The 6 crystals of three elements in the table come with their volume per atom and density. These are SevenNet-0 results from SevenNet. The mean atomic mass follows directly from each formula.

```
crystal            mean atomic mass (u)  volume per atom (Å³)  density (g/cm³)
ZrTa2C3 (I4/mmm)                   81.5                11.818           11.456
PdPtSi2 (Pmc2_1)                   89.4                15.289            9.712
Cu2AgSn (P2_1/m)                   88.4                16.120            9.108
SnPbO3 (R3c)                       74.8                14.128            8.789
Al4CoNi3 (P4/mmm)                  42.9                11.924            5.970
TiSi3O8 (P2/m)                     21.7                 8.664            4.154
```

Of all entries, Cu2AgSn has the largest volume per atom, 16.120 Å³. TiSi3O8 has the smallest one, 8.664 Å³. On the whole, the mean atomic mass is higher in crystals whose volume per atom is larger. An example against the trend: Cu2AgSn has a volume per atom of 16.120 Å³, PdPtSi2 one of 15.289 Å³. The mean atomic mass of Cu2AgSn is 88.4 u, which is lower than 89.4 u for PdPtSi2. ZrTa2C3 and Al4CoNi3 have nearly the same volume per atom, 11.818 Å³ and 11.924 Å³. Their mean atomic mass differs clearly: 81.5 u against 42.9 u.